### Films with (0001) faces, calculated ionisation energy and band gap

The table lists the ionisation energy and band gap of 12 films with (0001) faces. All values were calculated with HSE06@PBE in GPAW. The input structures had been relaxed with PBEsol first.

| crystal | crystal structure | film | ionisation energy (eV) | band gap (eV) |
|---|---|---|---|---|
| Y2O3(0001) | R-3c | 10.0 Å | 4.785 | 3.8 |
| Si(0001) | P6_3/mmc | 6.3 Å, H-capped | 5.103 | 1.9 |
| CaZn2Sb2(0001) | – | 8 Å, Zn at the surface | 5.368 | 0.9 |
| In2S3(0001) | R-3c | 5.9 Å | 6.496 | 2.3 |
| Si3N4(0001) | P6_3/m | 4.4 Å | 6.737 | 2.7 |
| Lu2S3(0001) | R-3c | 12.0 Å | 7.862 | 3.3 |
| AlGaO3(0001) | R-3 | 8.8 Å | 7.955 | 5.5 |
| Ga2O3(0001) | R-3c | 9.0 Å | 8.233 | 4.6 |
| Al2O3(0001) | P3_121 | 5.5 Å | 8.252 | 5.3 |
| SnO2(0001) | P3_121 | 6.3 Å | 9.197 | 3.0 |
| SiO2(0001) | P3_221 | 5.5 Å | 9.635 | 5.4 |
| GeO2(0001) | P3_221 | 19.0 Å | 9.759 | 5.3 |

In most cases, where the ionisation energy is higher, the band gap is larger. The trend fails for In2S3(0001) against Y2O3(0001). Ionisation energy: 6.496 eV and 4.785 eV. Band gap: 2.3 eV and 3.8 eV. The band gap of In2S3(0001) is smaller despite the higher ionisation energy. The ionisation energy is highest for GeO2(0001) and lowest for Y2O3(0001). The two values are 9.759 eV and 4.785 eV. Ionisation energy: 7.862 eV for Lu2S3(0001), 7.955 eV for AlGaO3(0001). Band gap: 3.3 eV and 5.5 eV. Close in the first, clearly apart in the second.